### Sheets that contain chromium and their band gap and net spin moment per atom

Each row of the table is one of 13 sheets that contain chromium. The columns give the band gap and net spin moment per atom. These are results of HSE06 calculations in VASP. Structure relaxation was done separately, with PBEsol.

| crystal | band gap (eV) | net moment per atom (μB) |
|---|---|---|
| CrTe2 | 0.0 | 0.971 |
| CrAsS4 | 0.0 | 0.388 |
| CrWPb2Te6 | 0.0 | 0.232 |
| CrS2 | 0.0 | 0.748 |
| CrSbS4 | 0.0 | 0.481 |
| Cr3Se4 | 0.0 | 1.429 |
| NbCrSe4 | 0.0 | 0.481 |
| CrSnTe3 | 0.9 | 0.600 |
| CrGaS2Cl2 | 1.6 | 0.500 |
| CrGaS2I2 | 1.6 | 0.500 |
| CrGaS2Br2 | 1.8 | 0.500 |
| CrIO | 1.8 | 1.000 |
| CrFeBr6 | 2.5 | 0.250 |

No crystal in the table has a net spin moment per atom above that of Cr3Se4, which is 1.429 μB. No crystal has one below that of CrWPb2Te6, which is 0.232 μB. In this table the band gap and the net spin moment per atom show no clear relation.